Using VASP 6.6.1 at the r2SCAN level, we calculated the density and volume per atom of 15 crystals of the WC type. The results are tabulated below. The mean atomic mass is derived from the formula alone and is included for reference.

```
crystal  density (g/cm³)  volume per atom (Å³)  mean atomic mass (u)
AgRh                11.3                  15.4                   105
MnZn                 6.9                  14.5                    60
HgSb                 9.4                  28.4                   161
CuPb                10.4                  21.6                   135
CoIr                16.1                  12.9                   126
ZrC                  6.3                  13.6                    52
TiO                  5.5                   9.7                    32
BiP                  8.0                  24.9                   120
AlSn                 4.9                  24.7                    73
WC                  15.5                  10.5                    98
MoSn                 9.5                  18.8                   107
MoP                  7.3                  14.4                    63
ScZr                 4.7                  24.1                    68
TiAu                11.7                  17.4                   122
SiSe                 4.4                  20.2                    54
```

The mean atomic mass and the density broadly move together: crystals with a higher mean atomic mass mostly show a higher density. The tendency does not hold for HgSb and WC. The mean atomic mass is 161 u for HgSb and 98 u for WC, while the density is 9.4 g/cm³ and 15.5 g/cm³ respectively, so the density of HgSb is lower. Although the atoms of HgSb are heavier than those of WC, HgSb has the lower density, because its volume per atom of 28.4 Å³ exceeds the 10.5 Å³ of WC. CoIr tops the table for density with 16.1 g/cm³, while SiSe comes last with 4.4 g/cm³.